### Table of volume per atom, Fermi velocity and density for crystals of space group P6/mmm

For 8 crystals of space group P6/mmm, the volume per atom, Fermi velocity and density were computed with AM05 using VASP, and the results are collected in the following table.

| crystal | volume per atom (Å³) | mean Fermi velocity (×10⁵ m/s) | density (g/cm³) |
|---|---|---|---|
| ThAu2 | 21.832 | 5.01 | 15.87 |
| Hf | 21.311 | 3.67 | 13.91 |
| LaAg2 | 23.451 | 4.11 | 8.37 |
| Zr | 22.262 | 3.37 | 6.80 |
| LaGa2 | 23.077 | 4.51 | 6.68 |
| YGa2 | 20.181 | 6.35 | 6.26 |
| VB2 | 7.657 | 5.03 | 5.25 |
| AlP2 | 14.776 | 12.83 | 3.33 |

When the crystals are compared in pairs, the one with the larger volume per atom usually has the lower Fermi velocity. Compare LaAg2 and Zr: the volume per atom is larger for LaAg2 (23.451 Å³ against 22.262 Å³), whereas the Fermi velocity of LaAg2 is higher (4.11 ×10⁵ m/s against 3.37 ×10⁵ m/s). This does not follow the tendency.